Point defects in crystals that contain selenium: density of states near the Fermi level, distance to the site's neighbours and change in volume per atom

The table below gives the density of states near the Fermi level, distance to the site's neighbours and change in volume per atom of 9 point defects in crystals that contain selenium, as calculated with r2SCAN+D3(BJ) in VASP 6.6.1.

| crystal | crystal structure | defect | DOS within 0.4 eV of the Fermi level (states/eV per atom) | mean distance to neighbours (Å) | change in volume (%) |
|---|---|---|---|---|---|
| ZrHfTeSe3 | P3m1 | Sb-doped, cell of 24 atoms | 0.19 | 2.94 | -0.762 |
| PtSe2 | CdI2 type | Bi-doped, cell of 27 atoms | 0.18 | 2.78 | 6.546 |
| Pt5Te2Se8 | P-3m1 | Br-doped, cell of 45 atoms | 0.28 | 2.73 | 1.079 |
| TaWSeS3 | P3m1 | Te-doped, cell of 36 atoms | 0.33 | 2.71 | 0.949 |
| Hf2TeSe3 | P-3m1 | 12.5% Nb | 0.19 | 2.70 | -1.953 |
| TiSnSe3S | Pm | 16.7% As | 0.27 | 2.64 | 6.475 |
| TiMoSe2S2 | P3m1 | As-doped, cell of 24 atoms | 0.27 | 2.64 | -0.780 |
| ZrHfTa2Se8 | P2/m | 6.25% As | 0.35 | 2.60 | -0.074 |
| Ta3MoSe8 | Cm | 12.5% P | 0.51 | 2.44 | -0.765 |

The values of density of states near the Fermi level lie between 0.18 states/eV per atom, found for Bi-doped PtSe2, and 0.51 states/eV per atom, found for Ta3MoSe8 with 12.5% P. Taken as a whole, the table shows a lower density of states near the Fermi level for crystals whose distance to the site's neighbours is larger. Compare Te-doped TaWSeS3 and TiSnSe3S with 16.7% As: the distance to the site's neighbours is larger for Te-doped TaWSeS3 (2.71 Å against 2.64 Å), whereas the density of states near the Fermi level of Te-doped TaWSeS3 is higher (0.33 states/eV per atom against 0.27 states/eV per atom). This does not follow the tendency. A further exception is found in Br-doped Pt5Te2Se8 and Hf2TeSe3 with 12.5% Nb: Br-doped Pt5Te2Se8 has the larger distance to the site's neighbours (2.73 Å against 2.70 Å), yet its density of states near the Fermi level (0.28 states/eV per atom) is higher than that of Hf2TeSe3 with 12.5% Nb (0.19 states/eV per atom). Although the distance to the site's neighbours of Te-doped TaWSeS3 (2.71 Å) is close to that of Hf2TeSe3 with 12.5% Nb (2.70 Å), their densities of states near the Fermi level differ markedly: 0.33 states/eV per atom against 0.19 states/eV per atom.